**Results for point defects in crystals that contain palladium: change in volume per atom and distance to the site's neighbours**

This table collects change in volume per atom and distance to the site's neighbours for 9 point defects in crystals that contain palladium, all obtained from rSCAN calculations in VASP 6.6.1.

\begin{tabular}{lrrrr}
\hline
crystal & crystal structure & defect & change in volume (\%) & mean distance to neighbours (Å) \\
\hline
Zr2TiPdSi4 & Pm & 25\% Ga & -0.285 & 2.695 \\
PdIrSi2 & Pmm2 & 16.7\% Ga & 0.831 & 2.738 \\
LiAl2Pd & Heusler & Mn-doped, cell of 32 atoms & -0.685 & 2.545 \\
TlPd3 & I4/mmm & 25\% Pb & 0.248 & 2.862 \\
NaLiPd6 & C2/m & 16.7\% Pt, +2\% biaxial strain in the (001) plane & 0.328 & 2.759 \\
Pd6SiGe2 & P-6 & 25\% Ga & -0.032 & 2.448 \\
Ga5Pd & I4/mcm & In-doped, cell of 24 atoms & 4.749 & 2.845 \\
PdPtSi2 & P2\_1/m & 25\% Al, −2\% biaxial strain in the (100) plane & 0.303 & 2.598 \\
PdSe2 & Pa-3 & As-doped, cell of 24 atoms & -0.568 & 2.514 \\
\hline
\end{tabular}

Sorting by change in volume per atom shows a tendency: a larger change in volume per atom is usually paired with a larger distance to the site's neighbours. The tendency does not hold for PdIrSi2 with 16.7% Ga and TlPd3 with 25% Pb. Although PdIrSi2 with 16.7% Ga has the larger change in volume per atom, 0.831 % against 0.248 %, its distance to the site's neighbours of 2.738 Å is smaller than the 2.862 Å of TlPd3 with 25% Pb.

Likewise, Pd6SiGe2 with 25% Ga and Mn-doped LiAl2Pd do not follow the tendency: although the change in volume per atom of Pd6SiGe2 with 25% Ga (-0.032 %) is larger than that of Mn-doped LiAl2Pd (-0.685 %), the distance to the site's neighbours of Pd6SiGe2 with 25% Ga (2.448 Å) is smaller than that of Mn-doped LiAl2Pd (2.545 Å). The extremes of distance to the site's neighbours are 2.862 Å for TlPd3 with 25% Pb and 2.448 Å for Pd6SiGe2 with 25% Ga.